Worked example: the minimum direct gaps of crystals that contain germanium

The following table gives calculated values for the minimum direct gaps of 10 crystals that contain germanium. The calculations were carried out in GPAW 26.7.0 with local orbitals with PBE. Only the mean atomic mass is not a calculated quantity here, as it follows from the formula.

| crystal | structure | minimum direct gap (eV) | mean atomic mass (u) |
|---|---|---|---|
| HfGeO4 | P2_1 | 4.1 | 52.52 |
| SiGeN2O | P2_1 | 3.6 | 28.95 |
| SiGeO4 | I4_1md | 2.5 | 27.45 |
| TiPtGe | half-Heusler | 1.7 | 105.19 |
| GeTe | R3m | 0.8 | 100.11 |
| SiGe | P3m1 | 0.6 | 50.36 |
| Ge3SnO8 | C2/m | 0.6 | 38.72 |
| Ge3Sn3N8 | Pm | 0.5 | 49.01 |
| GeSnTeS | R3m | 0.5 | 87.75 |
| GeSnO4 | Pmmm | 0.2 | 42.56 |

If we compare mean atomic mass and minimum direct gap, no consistent pattern emerges in this set.